Change in volume per atom and distance to the site's neighbours for a set of point defects in crystals that contain germanium

Calculations with PW91 in VASP 6.6.1 gave the change in volume per atom and distance to the site's neighbours of 7 point defects in crystals that contain germanium, which are listed in the table.

```
crystal,crystal structure,defect,change in volume (%),mean distance to neighbours (Å)
SiGe5Sn2,P3m1,"Sb-doped, cell of 32 atoms",0.463,2.68
SiGe,R3m,"25% P, +0.5% biaxial strain in the (0001) plane",0.388,2.39
Si4Ge7Sn,Cm,25% P,0.223,2.44
Cu3Ge,P-6m2,16.7% Fe,-0.105,2.65
Ge7Sn,P3m1,"In-doped, cell of 32 atoms",-0.266,2.63
Si7Ge,P-43m,"As-doped, cell of 32 atoms",-0.305,2.45
Ge,P6_3/mmc,"Al-doped, cell of 36 atoms",-0.679,2.49
```

In this set, the distance to the site's neighbours did not follow the change in volume per atom in any clear way. The 4 crystals that contain silicon averaged 2.49 Å in distance to the site's neighbours, while all other crystals averaged 2.59 Å. Sb-doped SiGe5Sn2 came out with the largest distance to the site's neighbours (2.68 Å), while SiGe with 25% P had the smallest (2.39 Å).